Crystals of space group Cmc2_1: calculated Young's modulus, minimum direct gap, bulk modulus and Debye temperature

Below are Young's modulus, minimum direct gap, bulk modulus and Debye temperature of 8 crystals of space group Cmc2_1. They come from PBE calculations run in VASP.

| crystal | Young's modulus (GPa) | minimum direct gap (eV) | bulk modulus (GPa) | elastic Debye temperature (K) |
|---|---|---|---|---|
| CsKTe3 | 15.3 | 0.521 | 11 | 112.52 |
| GaIn2P3 | 91.5 | 0.807 | 65 | 325.63 |
| Al2InAs3 | 85.1 | 0.986 | 61 | 315.21 |
| Si2P2O | 83.1 | 1.758 | 38 | 483.25 |
| Al2InP3 | 102.7 | 1.877 | 75 | 415.85 |
| Ti2N2O | 80.5 | 2.131 | 101 | 427.06 |
| Al2InN3 | 240.9 | 2.161 | 169 | 642.05 |
| Si2N2O | 228.7 | 4.920 | 132 | 840.44 |

Sorting by the minimum direct gap roughly sorts the crystals by the Debye temperature as well, in the same direction. One exception involves Al2InAs3 and GaIn2P3. Of the two, Al2InAs3 has the larger minimum direct gap, 0.986 eV to 0.807 eV. Its Debye temperature, at 315.21 K, is lower than the 325.63 K of GaIn2P3. The highest Debye temperature belongs to Si2N2O. The lowest belongs to CsKTe3. The 3 crystals that contain nitrogen have a mean Debye temperature of 636.52 K. The others average 330.49 K. Each step down the group in Al2InN3 642.05 K, Al2InP3 415.85 K, Al2InAs3 315.21 K brings a drop in the Debye temperature.